We calculated the net spin moment per atom and band gap of 11 films with (11-20) faces that contain oxygen with PBE, using VASP, and collect the results in the table below.

\begin{tabular}{lrrrr}
\hline
crystal & crystal structure & film & net moment per atom (μB) & band gap (eV) \\
\hline
TiAlO3(11-20) & R-3 & 7.4 Å & 0.13 & 0.000 \\
La2ScFeO6(11-20) & P-6m2 & 7.6 Å & 0.40 & 0.241 \\
PrCuO2(11-20) & R-3m & 3.7 Å & 0.50 & 0.000 \\
BaMnO3(11-20) & P6\_3/mmc & 8.6 Å & 0.58 & 0.000 \\
CrAuO2(11-20) & R-3m & 4.6 Å & 0.75 & 0.184 \\
FeCuSeO(11-20) & P3m1 & 7.0 Å & 0.99 & 0.000 \\
MnZnSO(11-20) & P3m1 & 7.3 Å & 1.25 & 0.781 \\
MnZnTeO(11-20) & P3m1 & 7.8 Å & 1.25 & 0.778 \\
KGdSeO(11-20) & R3m & 3.8 Å & 1.75 & 2.119 \\
EuMnO2(11-20) & R-3m & 3.4 Å & 2.97 & 0.000 \\
EuGdO2(11-20) & R3m & 3.8 Å & 3.60 & 0.000 \\
\hline
\end{tabular}

Among the crystals considered, EuGdO2(11-20) has the largest net spin moment per atom (3.60 μB), whereas TiAlO3(11-20) has the smallest net spin moment per atom (0.13 μB). No systematic correlation between the band gap and the net spin moment per atom is apparent in these data.